### Crystals of two elements and their calculated density and volume per atom

Calculations with PBE in VASP give the density and volume per atom for the 10 crystals of two elements in the table below. The mean atomic mass column is read off the formula of each crystal and was not calculated.

| crystal | structure | density (g/cm³) | volume per atom (Å³) | mean atomic mass (u) |
|---|---|---|---|---|
| NiSi | rock salt | 5.41 | 13.3 | 43 |
| Si3N4 | P6_3/m | 3.13 | 10.6 | 20 |
| BiTe3 | R-3m | 7.32 | 33.6 | 148 |
| AuRu | CsCl type | 15.63 | 15.8 | 149 |
| Cu6O | Fm-3m | 6.32 | 14.9 | 57 |
| PbSe3 | Cu3Au type | 7.60 | 24.2 | 111 |
| Ba8H | F-43m | 3.54 | 57.4 | 122 |
| Li3H8 | P3m1 | 0.38 | 11.4 | 3 |
| Be3As2 | R-3m | 4.27 | 13.8 | 35 |
| BP | Pmma | 3.42 | 10.2 | 21 |

On the whole, the volume per atom is larger where the mean atomic mass is higher, although this is a tendency and not a strict rule. One exception: AuRu has a higher mean atomic mass than Ba8H (149 u against 122 u), while its volume per atom is smaller (15.8 Å³ against 57.4 Å³). The volume per atom ranges from 10.2 Å³ for BP up to 57.4 Å³ for Ba8H.

The volumes here come from PBE, which usually makes them slightly larger than measured. The densities are then slightly too low.